Maximum atomic spin moment and maximum gap near the Fermi level of point defects in crystals that contain sulfur

Using LDA in CP2K 2026.2, the maximum atomic spin moment and maximum gap near the Fermi level were calculated for 11 point defects in crystals that contain sulfur, and the results are tabulated below. Structures come from an earlier relaxation with r2SCAN+D3(BJ).

```
crystal,crystal structure,defect,max. spin moment of an atom (μB),max. gap near the Fermi level (eV)
As2S3,P2_1/c,"Sb-doped, cell of 40 atoms",0.68,0.89
Sn2SeS3,Cm,8.33% As,0.41,0.40
GeS2,Ibam,"Bi-doped, cell of 36 atoms",0.22,1.21
SiS2,P2_1/c,25% In,0.44,2.17
GaS,R-3m,"Ge-doped, cell of 28 atoms",0.18,0.71
BiSI,Pnma,"Te-doped, cell of 24 atoms",0.75,0.96
TiSnSe2S2,P3m1,"Se vacancy (next to 3 Ti), cell of 23 atoms",0.67,0.27
ZrSeS,P3m1,"S vacancy, cell of 26 atoms",0.00,0.85
Al4Se3S,P3m1,"Cd-doped, cell of 32 atoms",0.17,0.81
Sb2S3,Pnma,"Ge-doped, cell of 40 atoms",0.34,0.65
Cu2SO4,Fddd,"S-on-Cu antisite, cell of 28 atoms",0.34,1.06
```

Of all the entries, SiS2 with 25% In has the largest maximum gap near the Fermi level, at 2.17 eV. The smallest maximum gap near the Fermi level, 0.27 eV, is found for the Se vacancy in TiSnSe2S2. The data show no evident relation between the maximum gap near the Fermi level and the maximum atomic spin moment. The 4 crystals that contain selenium have a mean maximum gap near the Fermi level of 0.58 eV, against 1.09 eV for the others.